We calculate the maximum atomic spin moment and band gap of 10 crystals of two elements with PBE, running GPAW 26.7.0, and collect the results in this table. The calculations start from structures already relaxed with rev-vdW-DF2. The mean atomic mass does not come from the calculations. It follows directly from the formula.

```
crystal            max. spin moment of an atom (μB)  mean atomic mass (u)  band gap (eV)
CuBr2 (CdI2 type)                              0.00                 74.45          0.000
VTe2 (P6_3/mmc)                                0.85                102.05          0.000
NiBr2 (CdI2 type)                              1.40                 72.83          0.626
VBr3 (R-3)                                     1.86                 72.66          0.000
CoCl2 (R-3m)                                   2.46                 43.28          0.300
FeCl2 (C2/m)                                   3.37                 42.25          0.000
FeBr3 (R-3)                                    3.66                 73.89          0.151
MnI2 (C2/m)                                    4.22                102.91          1.247
MnBr2 (C2/m)                                   4.29                 71.58          1.656
MnCl2 (R-3m)                                   4.36                 41.95          2.030
```

A larger maximum atomic spin moment generally goes with a larger band gap in this table. FeCl2 breaks the pattern relative to NiBr2. Its maximum atomic spin moment is larger (3.37 μB against 1.40 μB), while its band gap is smaller (0.000 eV against 0.626 eV).

Expect band gaps from PBE to be smaller than measured band gaps in most cases.